The following table holds 8 chromium-doped crystals together with their density of states near the Fermi level, change in volume per atom and substitution energy, all calculated by me with PBE in the unnamed plane-wave code.

| crystal | crystal structure | defect | DOS within 0.4 eV of the Fermi level (states/eV per atom) | change in volume (%) | substitution energy (eV) |
|---|---|---|---|---|---|
| WSiC2 | P6_3mc | Cr-doped, cell of 32 atoms | 0.4 | -0.860 | -0.08 |
| W | bcc | Cr-doped, cell of 32 atoms | 0.5 | -0.738 | 0.35 |
| W2Mo5 | C2/m | Cr-doped, cell of 28 atoms | 0.6 | -0.809 | 0.35 |
| V2CoNiSi2 | P-4m2 | Cr-doped, cell of 24 atoms | 0.6 | 0.223 | 0.60 |
| V2H | C2/m | Cr-doped, cell of 36 atoms | 0.7 | -0.369 | 0.18 |
| Mo | bcc | Cr-doped, cell of 32 atoms | 0.7 | -0.739 | 0.33 |
| ScFeGe | P-62m | Cr-doped, cell of 27 atoms | 0.9 | 0.876 | 0.28 |
| MnPt3 | Cu3Au type | Cr-doped, cell of 32 atoms | 0.9 | -0.121 | 0.45 |

In most cases, the crystal with the higher density of states near the Fermi level also has the larger change in volume per atom. The tendency does not hold for Cr-doped V2H and Cr-doped V2CoNiSi2: although the density of states near the Fermi level of Cr-doped V2H (0.7 states/eV per atom) is higher than that of Cr-doped V2CoNiSi2 (0.6 states/eV per atom), the change in volume per atom of Cr-doped V2H (-0.369 %) is smaller than that of Cr-doped V2CoNiSi2 (0.223 %). I find the largest change in volume per atom for Cr-doped ScFeGe (0.876 %) and the smallest for Cr-doped WSiC2 (-0.860 %).